The table lists 11 crystals that contain copper. For each one it gives the density of states near the Fermi level and maximum atomic spin moment. All values were calculated with LDA in VASP 6.6.1. The crystal structures were relaxed beforehand with a different method, PBE.

```
crystal      structure  DOS within 0.2 eV of the Fermi level (states/eV per atom)  max. spin moment of an atom (μB)
YCoCu             Imma                                                      0.965                             0.412
NiCu2Ru             Cm                                                      1.283                             0.000
Cr2CuS4           P2/m                                                      0.582                             2.602
YFeCu             Imma                                                      1.076                             1.451
CoCu3            P-6m2                                                      0.741                             1.470
Ti2Al2Cu3Ag         Pm                                                      0.803                             0.000
Ba2CuI2Cl4      I4/mmm                                                      0.351                             0.000
CeZnCu            Imm2                                                      2.160                             0.373
CuRh2           I4/mcm                                                      1.827                             0.584
Co2Cu4PtRu        P4mm                                                      0.801                             1.594
Co2Cu           I4/mcm                                                      1.241                             1.609
```

Ti2Al2Cu3Ag and Co2Cu4PtRu have nearly the same density of states near the Fermi level, 0.803 states/eV per atom and 0.801 states/eV per atom. Their maximum atomic spin moment differs clearly, though: 0.000 μB against 1.594 μB. Does the maximum atomic spin moment follow the density of states near the Fermi level here? Not in any clear way.